## Band gap, formation energy and volume per atom of crystals of two elements

Logged here are 13 crystals of two elements with their band gap, formation energy and volume per atom, computed at the PBEsol+D3 level using SIESTA 5.4.2. The column of mean atomic mass comes from the chemical formula, not from the calculations.

```
crystal     structure  band gap (eV)  mean atomic mass (u)  formation energy (eV/atom)  volume per atom (Å³)
SiO2         fluorite            1.7                 20.03                       -1.86                   7.9
Si3N4          P6_3/m            4.0                 20.04                       -1.42                  10.5
SiC            P6_3mc            2.1                 20.05                       -0.27                  10.4
Al2O3            R-3c            6.0                 20.39                       -3.18                   8.5
Li2Se    antifluorite            3.0                 30.95                       -1.33                  17.1
ZnS       zinc blende            2.4                 48.72                       -0.81                  19.1
Sn3N4          P6_3/m            0.0                 58.88                        0.11                  16.9
RbCl        CsCl type            5.2                 60.46                       -2.31                  28.8
InN          wurtzite            0.0                 64.41                       -0.20                  15.6
La2O3           P-3m1            3.8                 65.16                       -3.61                  15.8
CdS          wurtzite            1.4                 72.23                       -0.72                  24.2
Lu2S3            R-3c            2.1                 89.22                       -2.19                  22.7
RbI         CsCl type            3.5                106.18                       -1.95                  41.3
```

On the whole, crystals with a higher formation energy have a smaller band gap. The tendency is not without exceptions. Si3N4 goes against this: its formation energy is higher than that of Lu2S3 (-1.42 eV/atom against -2.19 eV/atom), yet its band gap is larger (4.0 eV against 2.1 eV).

As is usual with PBEsol+D3, the band gaps here are likely smaller than measured ones.